## Table: mean nearest-neighbour distance and density for crystals that contain lead

The mean nearest-neighbour distance and density reported here for 9 crystals that contain lead are calculated values. They were obtained with MACE, using MACE-MPA-0. A note on the mass column. No calculation is needed for it. It comes from the chemical formula alone.

\begin{tabular}{lrrrr}
\hline
crystal & structure & mean atomic mass (u) & mean nearest-neighbour distance (Å) & density (g/cm³) \\
\hline
InPb2 & I4/mmm & 176.4 & 3.38 & 9.7 \\
FeGePb & Ima2 & 111.9 & 2.70 & 10.0 \\
SnPbSb2Cl2O4 & Amm2 & 70.4 & 2.41 & 6.0 \\
Ag5SnPbO6 & P312 & 73.9 & 2.18 & 8.1 \\
Pb2BiAsO6 & P4/mmm & 79.4 & 2.18 & 8.8 \\
GaGePbH & P3m1 & 87.6 & 2.14 & 7.2 \\
PdPbF4 & I4/mcm & 64.9 & 2.12 & 6.5 \\
In2PbO4 & Cc & 71.5 & 2.10 & 6.1 \\
Li8PbO6 & R-3 & 23.9 & 1.96 & 4.1 \\
\hline
\end{tabular}

There is a trend here. As the mean nearest-neighbour distance goes up, the mean atomic mass tends to go up too. Expect some exceptions. Here is a case that breaks the rule. SnPbSb2Cl2O4 has a mean nearest-neighbour distance of 2.41 Å, GaGePbH one of 2.14 Å. So the mean nearest-neighbour distance is larger for SnPbSb2Cl2O4. Its mean atomic mass is 70.4 u, though, and that is lower than 87.6 u for GaGePbH. In this set, InPb2 has the largest mean nearest-neighbour distance: 3.38 Å. Li8PbO6 lies at the other end, with 1.96 Å.